The table below gives the density, band gap and volume per atom for 7 crystals of space group P-43m that contain sulfur, all of them calculated with r2SCAN+rVV10 in VASP.

```
crystal,density (g/cm³),band gap (eV),volume per atom (Å³)
Be4SeS3,2.915,3.05,15.04
Zn4SeS3,4.516,2.40,20.07
Zn4TeS3,4.704,1.66,21.41
Zn4Te3S,5.432,1.51,25.84
Cu4SO,5.314,1.43,15.74
Cd4SeS3,4.998,1.34,25.95
Hg4SeS3,7.618,0.00,26.64
```

- I observe a general tendency for the band gap to be smaller in crystals whose volume per atom is larger, with some exceptions.
- An exception is Zn4TeS3: its volume per atom of 21.41 Å³ is larger than that of Cu4SO (15.74 Å³), but its band gap is larger, 1.66 eV compared with 1.43 eV.
- In the series Zn4SeS3 20.07 Å³, Cd4SeS3 25.95 Å³, Hg4SeS3 26.64 Å³, where only one element changes down a group, the volume per atom rises at every step.